We calculated maximum shift of a host atom, outward shift of the neighbours and defect formation energy for 8 point defects in crystals that contain germanium with LDA in CP2K 2026.2, and the results are collected in the table below.

| crystal | crystal structure | defect | max. shift of a host atom (Å) | mean outward shift of neighbours (Å) | defect formation energy (eV) |
|---|---|---|---|---|---|
| SiGe5 | Imm2 | Ge vacancy (next to 3 Ge and 1 Si), cell of 29 atoms | 0.439 | -0.34 | 2.94 |
| Si5Ge3 | P3m1 | Ge vacancy (site 2 of 3), cell of 31 atoms | 0.411 | -0.18 | 3.40 |
| SiGe | Imm2 | Ge vacancy, −1% biaxial strain in the (001) plane, cell of 31 atoms | 0.363 | -0.22 | 3.36 |
| Ge2Sb2Te5 | P-3m1 | Ge vacancy, cell of 35 atoms | 0.288 | -0.02 | 0.30 |
| GeSb2Te3S | R3m | S vacancy, cell of 27 atoms | 0.230 | -0.05 | 1.43 |
| TiGe2SnO8 | Cmmm | Sn-on-Ge antisite, cell of 24 atoms | 0.143 | 0.11 | 0.60 |
| Ge3Sn | P3m1 | Sn-on-Ge antisite (site 5 of 6), cell of 32 atoms | 0.121 | 0.10 | 0.20 |
| Si3Ge3N8 | R-3m | Ge-on-Si antisite, cell of 28 atoms | 0.062 | 0.06 | 2.78 |

Sorting by maximum shift of a host atom mostly sorts by outward shift of the neighbours in reverse: crystals with a larger maximum shift of a host atom generally show a smaller outward shift of the neighbours. Compare the Sn-on-Ge antisite in TiGe2SnO8 with the Ge-on-Si antisite in Si3Ge3N8: the Sn-on-Ge antisite in TiGe2SnO8 has the larger maximum shift of a host atom, 0.143 Å against 0.062 Å, and still its outward shift of the neighbours is larger, 0.11 Å against 0.06 Å. Crystals that contain silicon (4 of them) average 0.319 Å in maximum shift of a host atom, compared with 0.196 Å for the remainder. The maximum shift of a host atom is largest for the Ge vacancy in SiGe5, at 0.439 Å, and smallest for the Ge-on-Si antisite in Si3Ge3N8, at 0.062 Å. All defects here are neutral. Energies refer to atoms exchanged with the pure elements.